Work function and mean nearest-neighbour distance of films with (0001) faces

Using GPAW with r2SCAN, we computed the work function and mean nearest-neighbour distance of 9 films with (0001) faces. The results are listed in the table.

| crystal | crystal structure | film | work function (eV) | mean nearest-neighbour distance (Å) |
|---|---|---|---|---|
| Zr(0001) | P6/mmm | 14.5 Å | 3.3 | 2.985 |
| Li(0001) | hcp | 5.0 Å | 3.4 | 2.956 |
| Ti3Cu2(0001) | – | 12 Å, Cu at the surface | 3.6 | 2.656 |
| GaAs(0001) | R-3m | 13.3 Å | 4.1 | 2.457 |
| CrSi2(0001) | P6_422 | 6.3 Å | 4.2 | 2.403 |
| Te(0001) | P3_121 | 4.0 Å | 4.3 | 2.581 |
| WSi2(0001) | P6_222 | 4.4 Å | 4.4 | 2.530 |
| Cu3Sn(0001) | P6_3/mmc | 6.4 Å | 4.6 | 2.629 |
| B(0001) | R-3m | 4.2 Å | 5.2 | 1.703 |

Of all the crystals in the table, B(0001) had the largest work function (5.2 eV), and Zr(0001) had the smallest work function (3.3 eV). When the crystals were compared, those with a larger work function mostly had a smaller mean nearest-neighbour distance. Cu3Sn(0001) and GaAs(0001) went against this. With 4.6 eV, Cu3Sn(0001) had a larger work function than GaAs(0001), which had 4.1 eV. Even so, the mean nearest-neighbour distance of Cu3Sn(0001), 2.629 Å, was larger than that of GaAs(0001), 2.457 Å.